# Crystals that contain magnesium: band gap and effective hole mass

We calculated the band gap and effective hole mass of 15 crystals that contain magnesium with GLLB-SC, using GPAW, and list them in the table. All structures had been relaxed with PBE before the properties were calculated with a different method. Unlike the other columns, the mean atomic mass is not calculated but taken from the chemical formula.

```
crystal,structure,band gap (eV),mean atomic mass (u),hole mass (mₑ)
Mg3ZnTe4,P-43m,3.108,81.09,0.422
MgZn2Hg3S6,P3m1,1.152,79.10,0.373
SrMg2N2,P-3m1,3.710,32.85,0.611
Li2MgSi2O6,R-3,6.814,17.30,3.616
Mg2GeSnN4,Pc,3.252,37.00,0.665
MgZnCd2Te3Se,Pmm2,1.668,97.03,0.318
MgCd2HgTe4,Cm,1.297,120.01,0.222
Mg3Sn2PbSe6,C2/m,1.176,82.61,0.300
MgCd3Se2S2,Cmm2,2.452,72.95,0.509
MgZnCd2Se4,Pm,2.094,78.80,0.395
BaMgTeSe,R3m,3.363,92.05,0.498
MgSnPb4Se6,P2/m,0.565,120.47,0.120
Mg2Cd2Te3Se,Pmm2,2.291,91.90,0.376
MgZnSe2,P6_3mc,2.776,61.91,0.419
MgHg2SeS2,P3m1,0.829,94.76,0.206
```

Of the crystals in the table, Li2MgSi2O6 has the largest band gap, at 6.814 eV, while MgSnPb4Se6 has the smallest, at 0.565 eV. The effective hole mass and the band gap largely go together: a larger effective hole mass usually comes with a larger band gap. One exception is MgZn2Hg3S6, which has a larger effective hole mass than MgCd2HgTe4 (0.373 mₑ against 0.222 mₑ) but a smaller band gap (1.152 eV against 1.297 eV). MgCd3Se2S2 and Mg3ZnTe4 also go against the tendency. With 0.509 mₑ for MgCd3Se2S2 and 0.422 mₑ for Mg3ZnTe4, MgCd3Se2S2 has the larger effective hole mass, and yet its band gap of 2.452 eV is smaller than that of Mg3ZnTe4 at 3.108 eV. Among the crystals, 3 contain mercury. Their band gap averages 1.093 eV, while that of the others averages 2.772 eV.